The table below lists the minimum direct gaps of 6 crystals of space group Pmc2_1, as calculated with PBE in Quantum ESPRESSO. It should be kept in mind that the mean atomic mass follows from the formula alone and is not a computed result.

```
crystal	mean atomic mass (u)	minimum direct gap (eV)
PbSnS2	98	1.1
TaNbAu2S6	86	0.2
Cu2ICl	72	0.8
TaVO5	45	1.8
TiWO5	45	2.3
GaPO4	27	2.6
```

The minimum direct gap and the mean atomic mass tend to move in opposite directions: where the minimum direct gap is larger, the mean atomic mass is mostly lower. Consider, as a counterexample, PbSnS2 and TaNbAu2S6. The minimum direct gap is 1.1 eV for PbSnS2 and 0.2 eV for TaNbAu2S6, whereas the mean atomic mass is 98 u and 86 u, so the mean atomic mass of PbSnS2 is higher despite its larger minimum direct gap.